Computed maximum atomic spin moment and maximum gap near the Fermi level in point defects in crystals that contain aluminium

The values in this table were calculated, not taken from elsewhere: maximum atomic spin moment and maximum gap near the Fermi level for 18 point defects in crystals that contain aluminium, from PBE+D3 runs in CP2K. Before these runs, the structures had already been relaxed with PBE.

| crystal | crystal structure | defect | max. spin moment of an atom (μB) | max. gap near the Fermi level (eV) |
|---|---|---|---|---|
| Al5AsP4 | R3m | Al vacancy (site 3 of 5), cell of 69 atoms | 0.563 | 1.117 |
| AlN | wurtzite | Al interstitial, cell of 37 atoms | 0.305 | 1.741 |
| AlBPN | P3m1 | B-on-P antisite, −1% biaxial strain in the (0001) plane, cell of 36 atoms | 0.015 | 0.819 |
| LiAlO2 | P4_12_12 | 6.25% N | 0.916 | 2.711 |
| CaLaAlO4 | I4mm | Ca vacancy, cell of 34 atoms | 0.198 | 3.165 |
| AlInO3 | R3m | In vacancy, cell of 34 atoms | 0.438 | 1.796 |
| Al2TeSe | – | Bi-doped, sheet, cell of 48 atoms | 0.523 | 1.234 |
| AlBN2 | P-4m2 | Zn-doped, cell of 32 atoms | 0.178 | 2.980 |
| Al3GaO6 | R3 | Ge-doped, cell of 40 atoms | 0.613 | 2.930 |
| Al2O3 | R-3c | Zn-doped, cell of 40 atoms | 0.124 | 5.195 |
| Al2GaInO6 | R3 | Cd-doped, cell of 40 atoms | 0.122 | 2.695 |
| Li2AlGaTe4 | I-4 | 25% Br | 0.471 | 0.769 |
| Al2AsP | R3m | P vacancy, cell of 27 atoms | 0.232 | 0.919 |
| AlInP2 | R3m | Pb-doped, cell of 28 atoms | 0.267 | 0.779 |
| Al2S3 | P6_1 | Al vacancy (5-fold site), cell of 29 atoms | 0.530 | 1.327 |
| Al2P3H3O9 | P6_3/m | Cl-doped, cell of 34 atoms | 0.569 | 2.606 |
| AlAs | wurtzite | As interstitial, cell of 49 atoms | 0.293 | 0.898 |
| Al3As2P | Imm2 | As vacancy, cell of 29 atoms | 0.272 | 0.747 |

In terms of maximum atomic spin moment, LiAlO2 with 6.25% N was at the top with 0.916 μB and the B-on-P antisite in AlBPN at the bottom with 0.015 μB. In this table the maximum gap near the Fermi level and the maximum atomic spin moment showed no clear relation.